# Crystals that contain hafnium, calculated minimum direct gaps

This page collects calculated minimum direct gaps for 12 crystals that contain hafnium. The calculations used AM05 in Quantum ESPRESSO. All calculations start from structures relaxed with r2SCAN. The mean atomic mass is not a calculated result. It follows from the formula.

| crystal | minimum direct gap (eV) | mean atomic mass (u) |
|---|---|---|
| Hf3SnO8 (C2/m) | 2.751 | 65.2 |
| HfTiGe2O8 (I-4) | 2.738 | 41.6 |
| ZrHf3O8 (C222) | 4.258 | 62.9 |
| ZrHfO4 (R-3m) | 3.624 | 55.6 |
| Mg2ZrHfO6 (Fm-3m) | 0.812 | 41.4 |
| Ba2HfTiO6 (Amm2) | 3.038 | 59.7 |
| Hf3Si3N8 (R3) | 2.729 | 52.3 |
| Zr3HfO8 (P1) | 4.040 | 48.3 |
| Hf3TiO8 (C222) | 3.059 | 59.3 |
| HfTiGe2O8 (C2/m) | 1.436 | 41.6 |
| ZrHfPb2O6 (Fm-3m) | 2.364 | 78.0 |
| LaHfNO2 (Pmma) | 1.277 | 72.7 |

The minimum direct gap ranges from 0.812 eV for Mg2ZrHfO6 to 4.258 eV for ZrHf3O8. In these crystals, minimum direct gap and mean atomic mass do not appear to be related in any clear way. The minimum direct gap of Hf3SnO8 (2.751 eV) is close to that of HfTiGe2O8 (I-4) (2.738 eV). The mean atomic mass, however, is 65.2 u for Hf3SnO8 and 41.6 u for HfTiGe2O8 (I-4).